**Films that contain titanium: computed surface energy and mean nearest-neighbour distance**

Using UPET 0.3.1 at the PET-MAD-S 1.6 level, we obtain the surface energy and mean nearest-neighbour distance of 10 films that contain titanium, listed in the table.

| crystal | crystal structure | film | surface energy (J/m²) | mean nearest-neighbour distance (Å) |
|---|---|---|---|---|
| TiO2(001) | P4_2/mnm | 8.9 Å | 1.40 | 1.8013 |
| TiTaSi2(100) | Immm | 5.4 Å | 2.10 | 2.5744 |
| TiTaAl4(010) | Amm2 | 3.9 Å | 1.95 | 2.7165 |
| Ti2WSi6(001) | C222 | 6.5 Å | 1.87 | 2.5528 |
| Ti2NbAl3(10-10) | P-3m1 | 15.6 Å | 2.12 | 2.6532 |
| ZrTiN2(10-10) | R-3m | 3.6 Å | 2.86 | 2.0202 |
| TiAu4(110) | I4/m | 9.1 Å | 1.26 | 2.7767 |
| ZrTi5N6(100) | C2/m | 12.8 Å | 1.61 | 2.0920 |
| TiP(11-20) | P6_3/mmc | 8.6 Å | 1.78 | 2.3934 |
| TiGe2(100) | Fddd | 5.0 Å | 1.53 | 2.4825 |

For these crystals, knowing the surface energy tells us little about the mean nearest-neighbour distance. The surface energy is highest for ZrTiN2(10-10), at 2.86 J/m², and lowest for TiAu4(110), at 1.26 J/m².